### Results for crystals of space group P4/mmm that contain oxygen: elastic constant C11, transverse speed of sound and elastic constant C44

This table contains elastic constant C11, transverse speed of sound and elastic constant C44 of 13 crystals of space group P4/mmm that contain oxygen. The values come from SevenNet-l3i5 calculations run in SevenNet 0.13.0.

```json
[
  {"crystal": "CrW3O12", "C11 (GPa)": 430.1, "transverse speed of sound (km/s)": 3.98, "C44 (GPa)": 46},
  {"crystal": "RbNb4O5F", "C11 (GPa)": 377.9, "transverse speed of sound (km/s)": 3.49, "C44 (GPa)": 48},
  {"crystal": "Ce3ZrO8", "C11 (GPa)": 288.1, "transverse speed of sound (km/s)": 3.34, "C44 (GPa)": 51},
  {"crystal": "Ca3HgO4", "C11 (GPa)": 180.4, "transverse speed of sound (km/s)": 3.15, "C44 (GPa)": 54},
  {"crystal": "BaZr2PbO6", "C11 (GPa)": 283.7, "transverse speed of sound (km/s)": 3.35, "C44 (GPa)": 61},
  {"crystal": "ZrHfPb2O6", "C11 (GPa)": 257.3, "transverse speed of sound (km/s)": 2.96, "C44 (GPa)": 62},
  {"crystal": "SrAl2PbO6", "C11 (GPa)": 217.3, "transverse speed of sound (km/s)": 2.94, "C44 (GPa)": 65},
  {"crystal": "Na2TaNbO6", "C11 (GPa)": 416.1, "transverse speed of sound (km/s)": 4.27, "C44 (GPa)": 67},
  {"crystal": "Ba2NbRuO6", "C11 (GPa)": 283.2, "transverse speed of sound (km/s)": 3.32, "C44 (GPa)": 69},
  {"crystal": "ZrTiPb2O6", "C11 (GPa)": 268.9, "transverse speed of sound (km/s)": 3.15, "C44 (GPa)": 69},
  {"crystal": "BaHf2PbO6", "C11 (GPa)": 307.6, "transverse speed of sound (km/s)": 3.10, "C44 (GPa)": 73},
  {"crystal": "LaGa2BiO6", "C11 (GPa)": 274.7, "transverse speed of sound (km/s)": 3.23, "C44 (GPa)": 94},
  {"crystal": "BaTaNO2", "C11 (GPa)": 330.9, "transverse speed of sound (km/s)": 3.65, "C44 (GPa)": 110}
]
```

A higher transverse speed of sound mostly goes with a higher elastic constant C11 in this table. Compared with BaHf2PbO6, Ba2NbRuO6 has a higher transverse speed of sound (3.32 km/s against 3.10 km/s) but a lower elastic constant C11 (283.2 GPa against 307.6 GPa), contrary to the tendency. Ca3HgO4 and ZrHfPb2O6 also depart from the tendency. Ca3HgO4 has the higher transverse speed of sound, 3.15 km/s compared with 2.96 km/s, but its elastic constant C11 of 180.4 GPa is lower than the 257.3 GPa of ZrHfPb2O6. CrW3O12 has the highest elastic constant C11, at 430.1 GPa. Ca3HgO4 has the lowest, at 180.4 GPa.